The table lists basal-plane Drude plasma energy, basal-plane product of resistivity and mean free path and density of states near the Fermi level for 9 crystals of two elements, calculated with optB86b-vdW in VASP.

| crystal | structure | basal-plane Drude plasma energy (eV) | basal-plane product of resistivity and mean free path (×10⁻¹⁶ Ω m²) | DOS within 0.2 eV of the Fermi level (states/eV per atom) |
|---|---|---|---|---|
| TaB2 | P6/mmm | 8.9 | 5.869 | 0.33 |
| CuIr | P4/mmm | 8.0 | 4.024 | 1.57 |
| MoB2 | P6/mmm | 7.9 | 5.505 | 0.50 |
| NbIr | P4/mmm | 7.9 | 5.666 | 0.82 |
| AlNi | CsCl type | 7.3 | 7.300 | 0.41 |
| NiW | P4/mmm | 7.1 | 5.366 | 0.93 |
| VB2 | P6/mmm | 5.7 | 7.807 | 0.41 |
| ZnNi | P4/mmm | 5.5 | 13.149 | 0.30 |
| WSi2 | I4/mmm | 2.6 | 54.584 | 0.08 |

By and large, the crystals with the larger basal-plane product of resistivity and mean free path are those with the lower density of states near the Fermi level. VB2 and TaB2 break the pattern. The basal-plane product of resistivity and mean free path of VB2 is larger (7.807 ×10⁻¹⁶ Ω m² against 5.869 ×10⁻¹⁶ Ω m²), but its density of states near the Fermi level is higher (0.41 states/eV per atom against 0.33 states/eV per atom).